In the table, 13 films with (110) faces are listed together with their band gap and surface energy, obtained from PBEsol calculations performed in GPAW.

```
crystal         crystal structure    film  band gap (eV)  surface energy (J/m²)
GeSnSb2(110)                I-42d  11.5 Å           0.00                   0.38
SnSe(110)               rock salt  10.5 Å           0.00                   0.45
MgSe(110)             zinc blende   8.4 Å           2.79                   0.50
Li2S(110)            antifluorite   6.1 Å           3.12                   0.58
InAs(110)             zinc blende   6.4 Å           0.34                   0.59
ReMoTe2S2(110)               Imm2  10.0 Å           0.17                   0.59
GaAs(110)             zinc blende  16.3 Å           0.83                   0.70
InP(110)              zinc blende  16.7 Å           0.97                   0.70
Li2CdAg(110)                F-43m   9.1 Å           0.00                   0.86
RuS2(110)                    Pa-3   5.9 Å           0.00                   2.09
MgO(110)                rock salt  10.4 Å           2.12                   2.34
NiRu3(110)                   Pmmm   6.5 Å           0.00                   2.49
Nb6C5(110)                   C2/m   9.0 Å           0.00                   3.07
```

No tendency linking the surface energy to the band gap could be identified from these data.